# Project table of crystals of space group R-3 with lattice parameter a and density

This table holds the lattice parameter a and density for 14 crystals of space group R-3. None of it is measured: the numbers were computed with rigid-ion Morse, using LAMMPS. Unlike the other columns, the mean atomic mass is simply worked out from the formula.

```
crystal       mean atomic mass (u)   a (Å)  density (g/cm³)
CaSnO3                       41.36  5.4737            5.135
SrSnO3                       50.87  5.5675            5.689
Sc2O3                        27.58  5.4121            3.702
Ba2Zr2Ti3O12                 41.72  5.3909            5.226
MgSnO3                       38.20  5.2816            5.539
CoSnO3                       45.13  5.2850            6.521
SrTiO3                       36.70  5.3496            4.450
BaSnO3                       60.81  5.6322            6.232
ZrZnO3                       40.92  5.3456            5.797
Ge3SnO8                      38.72  7.0762            6.776
NiSnO3                       45.08  5.2555            6.651
Ti3SnO8                      32.53  7.1423            5.293
TiMnO3                       30.16  5.1665            4.465
Ti3SiO8                      24.97  6.7450            4.393
```

No crystal in the table has a lattice parameter a above that of Ti3SnO8 (7.1423 Å) or below that of TiMnO3 (5.1665 Å). As far as this table goes, the mean atomic mass and the lattice parameter a are not related in any obvious way. Although MgSnO3 and Ge3SnO8 are close in mean atomic mass (38.20 u and 38.72 u), they are well apart in lattice parameter a (5.2816 Å and 7.0762 Å). Look at MgSnO3 5.2816 Å, CaSnO3 5.4737 Å, SrSnO3 5.5675 Å, BaSnO3 5.6322 Å. One element is swapped for the next one down its group each time, and the lattice parameter a increases at every step.